### Results for single layers: electron affinity, ionisation energy, minimum direct gap and effective hole mass

The table below lists electron affinity, ionisation energy, minimum direct gap and effective hole mass for 8 single layers, all calculated with PBE+D3 in CP2K. The crystal structures had been relaxed beforehand with PBE+D3(BJ).

| crystal | electron affinity (eV) | ionisation energy (eV) | minimum direct gap (eV) | hole mass (mₑ) |
|---|---|---|---|---|
| SiS2 | 3.245 | 6.51 | 3.459 | 1.46 |
| GeP | 4.187 | 5.87 | 1.827 | 0.56 |
| CaBiS2F | 4.205 | 4.93 | 0.722 | 0.08 |
| BiSb3Te6 | 4.204 | 5.02 | 0.961 | 0.25 |
| Hg2GeO4 | 4.378 | 6.84 | 2.667 | 6.13 |
| GaSe | 3.873 | 5.89 | 2.109 | 2.99 |
| SnS2 | 5.380 | 6.93 | 1.848 | 0.46 |
| GaAgBr4 | 4.599 | 6.03 | 1.434 | 0.92 |

Sorting by effective hole mass mostly sorts by minimum direct gap as well: crystals with a larger effective hole mass generally show a larger minimum direct gap. GaAgBr4 and SnS2 are a case where it does not hold. GaAgBr4 has 0.92 mₑ for effective hole mass and SnS2 has 0.46 mₑ, yet the minimum direct gap of GaAgBr4 is smaller, at 1.434 eV against 1.848 eV.